This table reports the formation energy, shear modulus, longitudinal speed of sound and density of states near the Fermi level of 9 crystals that contain silicon, calculated with PBE using GPAW.

| crystal | formation energy (eV/atom) | shear modulus (GPa) | longitudinal speed of sound (km/s) | DOS within 0.2 eV of the Fermi level (states/eV per atom) |
|---|---|---|---|---|
| SiC (rock salt) | 0.4958 | 195 | 11.330 | 0.156 |
| W2Si3Ge (P4mm) | −0.2170 | 174 | 6.528 | 0.134 |
| WMoSi2Ge2 (P4mm) | −0.2026 | 157 | 6.588 | 0.159 |
| VW2Si4Ge2 (Fmmm) | −0.2391 | 150 | 6.621 | 0.349 |
| Ru2SiGe (Heusler) | −0.3973 | 88 | 6.086 | 0.186 |
| TaNiSi (half-Heusler) | −0.3350 | 72 | 5.394 | 0.748 |
| NbNiSi (half-Heusler) | −0.3912 | 72 | 6.453 | 0.956 |
| TaNbSi2 (P4/mmm) | −0.1358 | 64 | 5.504 | 0.646 |
| Si6SnC (R3m) | 0.2828 | 56 | 7.176 | 0.086 |

Among these crystals, SiC has the highest longitudinal speed of sound, 11.330 km/s, and TaNiSi the lowest longitudinal speed of sound, 5.394 km/s. There is a general tendency for the density of states near the Fermi level to be lower where the longitudinal speed of sound is higher.

An exception is VW2Si4Ge2: its longitudinal speed of sound (6.621 km/s) is higher than that of W2Si3Ge (6.528 km/s), yet its density of states near the Fermi level, 0.349 states/eV per atom, is higher than that of W2Si3Ge (0.134 states/eV per atom). For W2Si3Ge and NbNiSi, the longitudinal speed of sound is nearly identical (6.528 km/s and 6.453 km/s), whereas the density of states near the Fermi level differs markedly (0.134 states/eV per atom and 0.956 states/eV per atom).